### Calculated values of band gap on the k-point mesh and maximum atomic spin moment across crystals that contain potassium

For 11 crystals that contain potassium, we calculated the band gap on the k-point mesh and maximum atomic spin moment with r2SCAN, using VASP, and the results are collected in the table below. The calculations start from structures that had already been relaxed with PBE+U. Gaps under 0.1 eV are given as zero. Unlike the other columns, the mean atomic mass comes from the formula rather than from the calculations.

```
crystal               mean atomic mass (u)  gap on the k-point mesh (eV)  max. spin moment of an atom (μB)
RbKNi2F6 (P4/mmm)                     35.6                          3.13                              1.73
K3LiVO4 (C2/c)                        26.6                          1.98                              0.89
K2Co2Bi2O7 (C2/m)                     55.8                          0.00                              2.87
K2Ta4Ni2O13 (C2/m)                    53.7                          2.54                              1.69
K2Mn4O7 (P-31m)                       31.5                          0.00                              4.29
KV3Cr4O12 (R-3)                       29.6                          0.00                              3.09
K2CaCo2F8 (R-3m)                      29.9                          2.54                              2.70
K3FeCo2F9 (P6_3/mmc)                  30.8                          0.00                              3.91
Cs2KNi2F7 (I4/mmm)                    46.3                          3.16                              1.74
KVCuO3 (C2/c)                         33.6                          1.46                              1.03
KCrSn3O8 (Cm)                         44.2                          1.21                              2.90
```

The 3 crystals that contain nickel have a mean band gap on the k-point mesh of 2.94 eV, while the others average 0.90 eV. There is a broad tendency for the band gap on the k-point mesh to be smaller in crystals whose maximum atomic spin moment is larger. Compare Cs2KNi2F7 with K3LiVO4. The maximum atomic spin moment is larger for Cs2KNi2F7 (1.74 μB against 0.89 μB), but the band gap on the k-point mesh of Cs2KNi2F7 is larger (3.16 eV against 1.98 eV).